This page collects the lattice parameter a and density of 7 crystals of space group P-6c2, as calculated with MACE-MPA-0 in MACE 0.3.16.

| crystal | a (Å) | density (g/cm³) |
|---|---|---|
| BaGe3SnO9 | 7.0234 | 4.6 |
| BaZrSi3O9 | 6.8797 | 3.6 |
| BaHfSi3O9 | 6.8487 | 4.4 |
| BaTiSi3O9 | 6.7359 | 3.5 |
| HfSi3PbO9 | 6.7218 | 5.1 |
| SrHfSi3O9 | 6.6911 | 4.2 |
| BaSi3GeO9 | 6.6801 | 3.9 |

Set against each other, the lattice parameter a and the density of these crystals show no clear connection. The series BaTiSi3O9 6.7359 Å, BaZrSi3O9 6.8797 Å, BaHfSi3O9 6.8487 Å changes a single element down a group, but the lattice parameter a does not move in one direction along it.